## Maximum atomic spin moment and defect formation energy, lanthanum vacancies

17 lanthanum vacancies with their maximum atomic spin moment and defect formation energy, calculated with PBEsol in Quantum ESPRESSO 7.5.

| crystal | crystal structure | defect | max. spin moment of an atom (μB) | defect formation energy (eV) |
|---|---|---|---|---|
| La3Al3N2O6 | Cm | La vacancy (next to 1 N and 3 O), cell of 27 atoms | 1.017 | 10.123 |
| LaGaO3 | R-3c | La vacancy, cell of 29 atoms | 0.402 | 12.792 |
| LaYO3 | P3m1 | La vacancy, +2% biaxial strain in the (0001) plane, cell of 29 atoms | 0.295 | 12.604 |
| La2CrFeO6 | R-3 | La vacancy, cell of 29 atoms | 3.582 | 7.754 |
| La2AlFeO6 | R-3 | La vacancy, cell of 39 atoms | 3.560 | 8.541 |
| LaMnSi | P4/nmm | La vacancy, cell of 23 atoms | 1.879 | 3.063 |
| La2Ti2SiO9 | C2/m | La vacancy (7-fold site), cell of 27 atoms | 0.576 | 14.088 |
| LiLa4AuO8 | Cmmm | La vacancy (site 2 of 2), cell of 27 atoms | 0.396 | 13.290 |
| LaYAl2O6 | R32 | La vacancy, cell of 39 atoms | 0.270 | 12.979 |
| LaAlO3 | Imma | La vacancy, cell of 39 atoms | 0.045 | 12.459 |
| LaCo2P2 | I4/mmm | La vacancy, cell of 24 atoms | 0.311 | 3.831 |
| LaScO3 | Pnma | La vacancy, cell of 39 atoms | 0.338 | 12.589 |
| La2O3 | Ia-3 | La vacancy (site 1 of 2), cell of 39 atoms | 0.224 | 13.107 |
| La5YO9 | P3m1 | La vacancy (site 3 of 5), cell of 44 atoms | 0.301 | 12.816 |
| LaTaO4 | C2/c | La vacancy, cell of 23 atoms | 0.507 | 14.320 |
| KLaC4 | C2 | La vacancy, cell of 23 atoms | 0.067 | 5.743 |
| LaNbO4 | I4_1/a | La vacancy, cell of 23 atoms | 0.396 | 14.814 |

The La vacancy in La2CrFeO6 tops the table in maximum atomic spin moment with 3.582 μB, and the La vacancy in LaAlO3 comes last with 0.045 μB. Here, knowing maximum atomic spin moment says little about defect formation energy.